**Results for films with (001) faces: minimum direct gap, ionisation energy and electron affinity**

This table gives the minimum direct gap, ionisation energy and electron affinity of 7 films with (001) faces as calculated with SCAN in GPAW. Lattice and atomic positions were taken from an earlier relaxation carried out with PBEsol.

| crystal | crystal structure | film | minimum direct gap (eV) | ionisation energy (eV) | electron affinity (eV) |
|---|---|---|---|---|---|
| CsTlCl2(001) | – | 14 Å, Tl at the surface | 3.799 | 6.5 | 2.69 |
| YN(001) | rock salt | 7.3 Å | 0.697 | 3.3 | 2.59 |
| CsSi(001) | Cmcm | 7.8 Å | 0.415 | 2.3 | 1.92 |
| CsCl(001) | rock salt | 6.9 Å | 5.421 | 6.1 | 0.67 |
| SrInP(001) | – | 9 Å, In at the surface | 0.866 | 4.9 | 4.61 |
| ZrO2(001) | – | 8 Å, O at the surface | 4.284 | 7.5 | 3.17 |
| Ti3Se2O4(001) | – | 7 Å, Se at the surface | 0.843 | 6.4 | 5.57 |

No crystal here exceeds CsCl(001) in minimum direct gap, which reaches 5.421 eV, and none falls below CsSi(001), which comes to 0.415 eV. In most pairs of crystals, the one with the higher ionisation energy also has the larger minimum direct gap. The tendency does not hold for CsTlCl2(001) compared with CsCl(001). With 6.5 eV its ionisation energy is higher than the 6.1 eV of CsCl(001), while its minimum direct gap of 3.799 eV is smaller than 5.421 eV.